Lattice parameter c and volume per atom of crystals of space group I4_1/a that contain hydrogen

The table holds calculated lattice parameter c and volume per atom of 7 crystals of space group I4_1/a that contain hydrogen. Method: PET-MAD-S 1.6. Program: UPET.

```
crystal  c (Å)  volume per atom (Å³)
Li4AsH   12.50                15.251
Li4PH    12.15                14.607
NaAlH4   11.00                11.373
LiAlH4   10.28                 8.903
Li4HN     9.84                 9.599
HfV2H4    8.11                 7.938
TiV2H4    7.99                 7.381
```

A larger volume per atom mostly goes with a larger lattice parameter c. Li4HN does not follow this. Its volume per atom is larger than that of LiAlH4, 9.599 Å³ against 8.903 Å³. Yet its lattice parameter c is smaller: 9.84 Å against 10.28 Å. The lattice parameter c is largest for Li4AsH (12.50 Å) and smallest for TiV2H4 (7.99 Å). The mean lattice parameter c is 11.19 Å for the 4 crystals that contain lithium. It is 9.03 Å for the rest.